The following 8 crystals of the CsCl type were calculated with rev-vdW-DF2 in Quantum ESPRESSO 7.5, and the table reports their density and lattice parameter a. The mean atomic mass is not a calculated result but follows directly from the chemical formula.

| crystal | density (g/cm³) | mean atomic mass (u) | a (Å) |
|---|---|---|---|
| YCl | 5.076 | 62.2 | 3.439 |
| TlI | 7.394 | 165.6 | 4.206 |
| AlPd | 7.717 | 66.7 | 3.062 |
| GaNi | 8.799 | 64.2 | 2.894 |
| HgI | 8.903 | 163.7 | 3.938 |
| PbSe | 8.994 | 143.1 | 3.752 |
| CuPd | 10.599 | 85.0 | 2.986 |
| NiHg | 14.155 | 129.6 | 3.122 |

Among the crystals listed, TlI has the largest lattice parameter a, at 4.206 Å, while GaNi has the smallest, at 2.894 Å. In general, the mean atomic mass rises with the lattice parameter a, though not in every case. A case that does not fit is the comparison of YCl (lattice parameter a 3.439 Å, mean atomic mass 62.2 u) with CuPd (lattice parameter a 2.986 Å, mean atomic mass 85.0 u), where the larger lattice parameter a is accompanied by a lower mean atomic mass.